# Computed elastic constant C44, Young's modulus and elastic constant C12 of selected crystals of three elements

Listed here are 10 crystals of three elements together with their elastic constant C44, Young's modulus and elastic constant C12, each obtained from a GFN1-xTB calculation in tblite 0.8.0.

\begin{tabular}{lrrrr}
\hline
crystal & structure & C44 (GPa) & Young's modulus (GPa) & C12 (GPa) \\
\hline
Si4Ge5Pb & I-4m2 & 36.15 & 81 & 36.3 \\
Ga7SbAs6 & I-4m2 & 32.95 & 69 & 28.5 \\
Al2GaAs3 & I-4m2 & 38.03 & 74 & 32.6 \\
Si14GeSn & P-42m & 52.05 & 109 & 61.4 \\
Al3In4P7 & R3m & 25.43 & 75 & 50.1 \\
Ga3InAs4 & P3m1 & 19.48 & 66 & 44.7 \\
AlInP2 & P3m1 & 22.49 & 76 & 50.9 \\
Si4SnC3 & P3m1 & 52.12 & 165 & 75.3 \\
B6AsN5 & P-62m & 4.22 & 185 & 256.0 \\
W2SeS3 & P3m1 & 13.99 & 96 & 34.1 \\
\hline
\end{tabular}

In general, the Young's modulus tends to be higher where the elastic constant C12 is higher, though not in every case. Not every pair follows the pattern. For Al3In4P7 and W2SeS3, the elastic constants C12 are 50.1 GPa and 34.1 GPa, so Al3In4P7 has the higher elastic constant C12, yet the Young's moduli are 75 GPa and 96 GPa, and the Young's modulus of Al3In4P7 is the lower one. Among these crystals, B6AsN5 has the highest elastic constant C12, at 256.0 GPa, and Ga7SbAs6 the lowest, at 28.5 GPa.